**Young's modulus, elastic constant C13, volume per atom and elastic constant C12 for a set of crystals that contain tantalum**

Here we compare 7 crystals that contain tantalum. For each one the table gives the Young's modulus, elastic constant C13, volume per atom and elastic constant C12. The values come from PET-OMat-S calculations in UPET.

```
crystal      structure  Young's modulus (GPa)  C13 (GPa)  volume per atom (Å³)  C12 (GPa)
Ba2TaAlSe6      P4/mmm                  77.38       35.4                  26.9         34
TaCrN2           P-6m2                 425.29       90.4                   9.7        162
Ti2Ta2Co5Ni       P4mm                 173.12      132.9                  13.3        172
Ta2NbMoP4         P3m1                 307.47      139.0                  15.6        115
TiTa2Ru3        P4/mmm                 196.24      197.1                  15.5        161
TiTa4NbC6         P3m1                 444.71      199.3                  11.1        172
ZrTiTaN3          P3m1                 323.64      223.1                  10.8        176
```

The elastic constant C12 and the elastic constant C13 tend to rise together. A higher elastic constant C12 usually goes with a higher elastic constant C13. An exception is TaCrN2 against Ta2NbMoP4: TaCrN2 has the higher elastic constant C12 of the two (162 GPa against 115 GPa), yet its elastic constant C13 of 90.4 GPa is lower than that of Ta2NbMoP4 (139.0 GPa). A similar elastic constant C12 does not mean a similar elastic constant C13. TaCrN2 has 162 GPa and TiTa2Ru3 has 161 GPa, but the elastic constant C13 is 90.4 GPa for TaCrN2 and 197.1 GPa for TiTa2Ru3. The 4 crystals that contain titanium have a mean elastic constant C13 of 188.1 GPa. The others have a mean of 88.3 GPa. The elastic constant C13 ranges from 35.4 GPa for Ba2TaAlSe6 to 223.1 GPa for ZrTiTaN3.